**Calculated density of states near the Fermi level, surface energy and mean nearest-neighbour distance for films with (11-20) faces**

Below are the density of states near the Fermi level, surface energy and mean nearest-neighbour distance for 14 films with (11-20) faces. All values were calculated with PBEsol using SIESTA.

```
crystal          crystal structure   film  DOS within 0.2 eV of the Fermi level (states/eV per atom)  surface energy (J/m²)  mean nearest-neighbour distance (Å)
FeCoNi(11-20)                 P3m1  6.1 Å                                                      1.204                    3.1                                 2.36
NbP(11-20)                 WC type  6.6 Å                                                      0.633                    2.7                                 2.47
Al3Ni(11-20)                  R-3m  5.7 Å                                                      0.528                    1.6                                 2.47
Y(11-20)                       hcp  3.6 Å                                                      3.061                    1.3                                 3.37
LuScPCl(11-20)                 R3m  7.6 Å                                                      0.575                    1.3                                 2.58
NiPdBi2(11-20)               P-3m1  6.4 Å                                                      0.842                    1.0                                 2.68
CoNiAs2(11-20)               P-3m1  3.6 Å                                                      0.528                    1.0                                 2.31
TaHgS2(11-20)                 R-3m  6.6 Å                                                      0.402                    0.8                                 2.46
Li2F(11-20)              CdI2 type  7.2 Å                                                      0.197                    0.6                                 1.91
S(11-20)                     Pm-3m  8.9 Å                                                      0.490                    0.5                                 2.45
In2Te3(11-20)                 R-3m  8.6 Å                                                      0.198                    0.4                                 2.84
Sb(11-20)                     R-3m  4.3 Å                                                      0.252                    0.4                                 2.89
Bi(11-20)                     R-3m  4.6 Å                                                      0.298                    0.3                                 3.06
Cs2TiPCl(11-20)              P-6m2  8.5 Å                                                      0.491                    0.0                                 2.98
```

On the whole, the surface energy is higher where the density of states near the Fermi level is higher. Against this tendency, Cs2TiPCl(11-20) has a higher density of states near the Fermi level than Li2F(11-20) (0.491 states/eV per atom against 0.197 states/eV per atom) and still a lower surface energy (0.0 J/m² against 0.6 J/m²). Likewise, NiPdBi2(11-20) does not fit the pattern when set beside Al3Ni(11-20). Its density of states near the Fermi level is higher (0.842 states/eV per atom against 0.528 states/eV per atom), yet the surface energy of NiPdBi2(11-20) is lower than that of Al3Ni(11-20), 1.0 J/m² against 1.6 J/m². Y(11-20) has the highest density of states near the Fermi level in the table, 3.061 states/eV per atom, and Li2F(11-20) the lowest, 0.197 states/eV per atom.